# Table of films that contain copper with computed density of states near the Fermi level, work function and surface energy

For 12 films that contain copper, we calculated density of states near the Fermi level, work function and surface energy with PBE as implemented in GPAW, and the results are collected below.

```
crystal	crystal structure	film	DOS within 0.2 eV of the Fermi level (states/eV per atom)	work function (eV)	surface energy (J/m²)
InNiCu(11-20)	P3m1	10.6 Å	0.58	4.456	1.082
Cu3Sn(0001)	P6_3/mmc	10.8 Å	0.40	4.539	0.906
AlCu3(001)	Pmmn	13.7 Å	0.30	4.416	1.250
InCu2Sb(11-20)	P-6m2	8.4 Å	0.53	4.422	0.764
ZnCuS2(11-20)	P3m1	9.4 Å	0.55	5.822	0.405
CuAg2Sn(100)	Pmn2_1	4.7 Å	0.54	4.415	0.637
Al2Cu(110)	Immm	11.3 Å	0.36	4.013	0.711
TiAl4Cu(010)	Amm2	3.9 Å	0.74	4.146	1.455
Cu3AuSn4(010)	C2/m	8.5 Å	0.46	4.448	0.740
CuAs2(100)	Pnnm	4.7 Å	0.70	4.896	0.766
CuAu2(0001)	P-3m1	13.4 Å	0.30	4.827	0.587
NiCu4(001)	C2/m	16.3 Å	0.48	4.409	1.512
```

In this table, the density of states near the Fermi level and the surface energy show no clear relation to each other.